The table lists the lattice parameter c and mean nearest-neighbour distance of 7 crystals of space group C2/m that contain nitrogen, calculated with LAK in VASP. Unlike the other columns, the mean atomic mass follows directly from the formula.

| crystal | mean atomic mass (u) | c (Å) | mean nearest-neighbour distance (Å) |
|---|---|---|---|
| Hf2TiN3 | 74.5 | 6.3076 | 2.199 |
| Sc2GaN3 | 33.6 | 5.4600 | 2.194 |
| WMo2N3 | 69.6 | 7.6268 | 2.184 |
| Sc2AlN3 | 26.5 | 5.3875 | 2.159 |
| YSc2N3 | 36.8 | 5.7313 | 2.304 |
| Zr5CN4 | 52.4 | 8.0644 | 2.292 |
| Sc2InN3 | 41.1 | 5.6125 | 2.268 |

Crystals with a larger lattice parameter c mostly have a higher mean atomic mass as well. Compare Zr5CN4 with Hf2TiN3: Zr5CN4 has the larger lattice parameter c (8.0644 Å versus 6.3076 Å) but the lower mean atomic mass (52.4 u versus 74.5 u). The lattice parameter c increases steadily along Sc2AlN3 5.3875 Å, Sc2GaN3 5.4600 Å, Sc2InN3 5.6125 Å, where only one element moves down its group. Sc2AlN3 shows the smallest lattice parameter c, 5.3875 Å, and Zr5CN4 the largest, 8.0644 Å. Crystals that contain scandium (4 of them) reach a mean lattice parameter c of 5.5478 Å, against 7.3329 Å for the rest.